This table covers 6 crystals that contain caesium. Its columns hold the effective electron mass and effective hole mass, which we obtain from PBE+D3(BJ) calculations in PySCF 2.15.1. The calculations start from crystal structures that PBEsol has already relaxed. The formula gives the mean atomic mass directly, independent of the calculations.

| crystal | electron mass (mₑ) | mean atomic mass (u) | hole mass (mₑ) |
|---|---|---|---|
| Cs2HgTeS (Pmc2_1) | 0.49 | 125.2 | 1.1 |
| Cs2IBr (Pmma) | 0.30 | 118.2 | 1.0 |
| Cs2IBr (Pmmm) | 0.29 | 118.2 | 1.0 |
| Cs2IBr (P4/mmm) | 0.29 | 118.2 | 0.8 |
| CsKPb2Br6 (Amm2) | 0.27 | 106.6 | 0.3 |
| CsPbIBr2 (Imma) | 0.23 | 125.4 | 0.1 |

The effective electron mass is largest for Cs2HgTeS and smallest for CsPbIBr2: 0.49 mₑ against 0.23 mₑ. Where the effective electron mass is larger, the effective hole mass tends to be larger too.